# Density of states near the Fermi level, mean nearest-neighbour distance and band gap for a set of crystals that contain oxygen

This table contains the density of states near the Fermi level, mean nearest-neighbour distance and band gap of 15 crystals that contain oxygen. All values were obtained from calculations with PBE in VASP 6.6.1.

<table>
<tr><th>crystal</th><th>structure</th><th>DOS within 0.2 eV of the Fermi level (states/eV per atom)</th><th>mean nearest-neighbour distance (Å)</th><th>band gap (eV)</th></tr>
<tr><td>MnInO3</td><td>P6_3/mmc</td><td>0.17</td><td>2.00</td><td>0.000</td></tr>
<tr><td>Na2AgSbO4</td><td>P-6m2</td><td>0.23</td><td>2.12</td><td>0.000</td></tr>
<tr><td>HfMoO4F2</td><td>Pmmm</td><td>0.24</td><td>1.93</td><td>0.000</td></tr>
<tr><td>BaZrNbPbO6</td><td>P4mm</td><td>0.28</td><td>2.23</td><td>0.000</td></tr>
<tr><td>Cu2SiSnO4</td><td>P-3m1</td><td>0.31</td><td>1.95</td><td>0.000</td></tr>
<tr><td>BaZrRuPbO6</td><td>P4mm</td><td>0.32</td><td>2.17</td><td>0.000</td></tr>
<tr><td>MnPtO4</td><td>Cmmm</td><td>0.33</td><td>1.93</td><td>0.000</td></tr>
<tr><td>YTiO3</td><td>P3m1</td><td>0.39</td><td>2.13</td><td>0.000</td></tr>
<tr><td>InAgTeO</td><td>P3m1</td><td>0.43</td><td>2.40</td><td>0.000</td></tr>
<tr><td>SrHfFe2O6</td><td>R32</td><td>0.47</td><td>2.00</td><td>0.000</td></tr>
<tr><td>NbVWO6</td><td>Cm</td><td>0.49</td><td>1.98</td><td>0.000</td></tr>
<tr><td>RuPb2O4</td><td>I4/mmm</td><td>0.54</td><td>2.14</td><td>0.000</td></tr>
<tr><td>MgFeO3</td><td>R-3</td><td>0.59</td><td>1.92</td><td>0.000</td></tr>
<tr><td>V3GeS4O</td><td>P-6m2</td><td>0.60</td><td>2.25</td><td>0.000</td></tr>
<tr><td>LiCuRu2O6</td><td>R32</td><td>0.73</td><td>1.91</td><td>0.000</td></tr>
</table>

The largest mean nearest-neighbour distance in the table belongs to InAgTeO, at 2.40 Å, while the smallest is that of LiCuRu2O6, at 1.91 Å. No clear connection between the mean nearest-neighbour distance and the density of states near the Fermi level can be discerned in these data. A similar mean nearest-neighbour distance, 1.93 Å for HfMoO4F2 and 1.92 Å for MgFeO3, does not imply a similar density of states near the Fermi level: the values are 0.24 states/eV per atom and 0.59 states/eV per atom.